Computed formation energy, mean nearest-neighbour distance and density for a set of crystals of space group P4/mbm that contain gallium

Using MACE with MACE-MPA-0, we calculated the formation energy, mean nearest-neighbour distance and density of 7 crystals of space group P4/mbm that contain gallium. The table summarizes the values. Unlike the other columns, the mean atomic mass comes from the formula alone, not from the calculations.

```
crystal    formation energy (eV/atom)  mean nearest-neighbour distance (Å)  density (g/cm³)  mean atomic mass (u)
La2AlGaO6                       -3.14                                 2.05            6.724                    47
Ga3Ge2                           0.15                                 2.76            5.983                    71
MgSc2Ga2                        -0.53                                 2.73            4.182                    51
Sr2GaSbO6                       -2.36                                 2.11            6.029                    46
GaInTeSe                        -0.42                                 2.71            5.532                    98
GaTlTeSe                        -0.49                                 2.73            6.534                   120
Zr3Ga2                          -0.55                                 2.72            6.800                    83
```

Of the crystals in the table, Ga3Ge2 has the largest mean nearest-neighbour distance, at 2.76 Å, and La2AlGaO6 has the smallest, at 2.05 Å. The mean nearest-neighbour distance and the formation energy mostly move in the same direction. A crystal with a larger mean nearest-neighbour distance usually also has a higher formation energy. One exception: MgSc2Ga2 has a larger mean nearest-neighbour distance than GaInTeSe (2.73 Å against 2.71 Å), while the formation energy of MgSc2Ga2 is lower (-0.53 eV/atom against -0.42 eV/atom).